For 14 crystals that contain indium, the minimum direct gaps were calculated with G0W0@PBE using VASP 6.6.1. The results are given below. The calculations used structures previously relaxed with PBE. The mean atomic mass in the table is taken from the chemical formula, not from the calculations.

| crystal | structure | mean atomic mass (u) | minimum direct gap (eV) |
|---|---|---|---|
| In2Si2O7 | C2/m | 36.2 | 4.7 |
| Sc2GaInO6 | R3 | 37.0 | 4.5 |
| ScInO3 | P6_3/mmc | 41.6 | 3.3 |
| AlGaIn2O6 | R3 | 42.2 | 3.4 |
| InAlN2 | R-3m | 42.5 | 3.0 |
| ScInCu2O4 | P2/m | 43.9 | 2.4 |
| ScGaIn2O6 | R3 | 44.0 | 3.6 |
| Ga5InN6 | P2/m | 45.6 | 1.9 |
| Ga2InN3 | P-3m1 | 49.4 | 1.7 |
| NaInS2 | R-3m | 50.5 | 3.0 |
| YInN2 | P3m1 | 57.9 | 1.2 |
| GaIn3P4 | P-4m2 | 67.3 | 1.1 |
| AlGaIn2As2P2 | Pm | 67.3 | 1.0 |
| NaInTe2 | I4/mcm | 98.3 | 1.5 |

The mean atomic mass is mostly lower where the minimum direct gap is larger, though not in every case. ScGaIn2O6 and ScInO3 run against this tendency: ScGaIn2O6 has the larger minimum direct gap (3.6 eV against 3.3 eV), yet its mean atomic mass is higher (44.0 u against 41.6 u). Crystals that contain oxygen, 6 in number, average a minimum direct gap of 3.6 eV. The rest average 1.8 eV.